Table of band gap, effective electron mass and density for crystals that contain oxygen

The table below lists the band gap, effective electron mass and density I have calculated so far for 10 crystals that contain oxygen, using LDA in CP2K 2026.2.

| crystal | structure | band gap (eV) | electron mass (mₑ) | density (g/cm³) |
|---|---|---|---|---|
| LaAl2BiO6 | R32 | 2.47 | 0.28 | 7.83 |
| Al2SnPbO6 | R3 | 1.20 | 0.57 | 7.47 |
| La2ZnSnO6 | R-3 | 3.23 | 0.52 | 7.36 |
| La2ZrZnO6 | R-3 | 3.88 | 1.27 | 6.87 |
| Y3BiSe2O4 | Amm2 | 1.63 | 0.96 | 6.84 |
| ZrO2 | P2_1/c | 3.56 | 1.34 | 6.03 |
| ScIn2Cu3O6 | C2/m | 1.09 | 0.62 | 5.94 |
| Ga4GeO8 | C2/m | 2.30 | 0.26 | 5.71 |
| VGaO4 | Cmmm | 0.37 | 0.72 | 5.31 |
| LaYH6O6 | P-6 | 3.85 | 0.50 | 4.45 |

Of the crystals in the table, LaAl2BiO6 has the highest density (7.83 g/cm³) and LaYH6O6 the lowest density (4.45 g/cm³). The values of density do not follow the band gap in any obvious way. I should add that these calculations say nothing about whether every one of these crystals can be made. Some exist only on paper.